## Antimony-doped crystals: calculated change in volume per atom and distance to the site's neighbours

Calculations with r2SCAN in VASP yielded the change in volume per atom and distance to the site's neighbours of 12 antimony-doped crystals, which are listed below.

| crystal | crystal structure | defect | change in volume (%) | mean distance to neighbours (Å) |
|---|---|---|---|---|
| Nb3Pb | Pm-3n | Sb-doped, cell of 32 atoms | -0.460 | 2.9472 |
| Pd5SnP | P4/mmm | Sb-doped, cell of 28 atoms | 0.255 | 2.8588 |
| TiSn3S8 | R-3m | Sb-doped, cell of 24 atoms | 0.297 | 2.5921 |
| Sn3Te2Se | P-3m1 | Sb-doped, cell of 24 atoms | 0.303 | 3.0548 |
| Ag3Au3Sn2 | P-6m2 | Sb-doped, cell of 24 atoms | 0.513 | 3.0333 |
| RbZn4As3 | P4/mmm | Sb-doped, cell of 32 atoms | 1.607 | 2.7542 |
| Rh2As | antifluorite | Sb-doped, cell of 24 atoms | 2.085 | 2.5648 |
| RuO2 | Pa-3 | Sb-doped, cell of 24 atoms | 2.091 | 2.0122 |
| SiC | Cm | Sb-doped, cell of 32 atoms | 2.628 | 2.1803 |
| MoSi3C4 | P3m1 | Sb-doped, cell of 32 atoms | 2.633 | 2.0689 |
| Ca3Zn2Cu2P4 | P-3m1 | Sb-doped, cell of 33 atoms | 2.748 | 2.5200 |
| Mg2ZnO3 | P-3m1 | Sb-doped, cell of 36 atoms | 5.804 | 2.2952 |

The change in volume per atom is largest for Sb-doped Mg2ZnO3 (5.804 %) and smallest for Sb-doped Nb3Pb (-0.460 %). Crystals with a larger distance to the site's neighbours tend to have a smaller change in volume per atom.

One departure from the trend involves Sb-doped Ca3Zn2Cu2P4 and Sb-doped RuO2: Sb-doped Ca3Zn2Cu2P4 has the larger distance to the site's neighbours of the two (2.5200 Å versus 2.0122 Å) but the larger change in volume per atom (2.748 % versus 2.091 %). The 3 crystals that contain zinc have a mean change in volume per atom of 3.386 %, compared with 1.149 % for the remainder.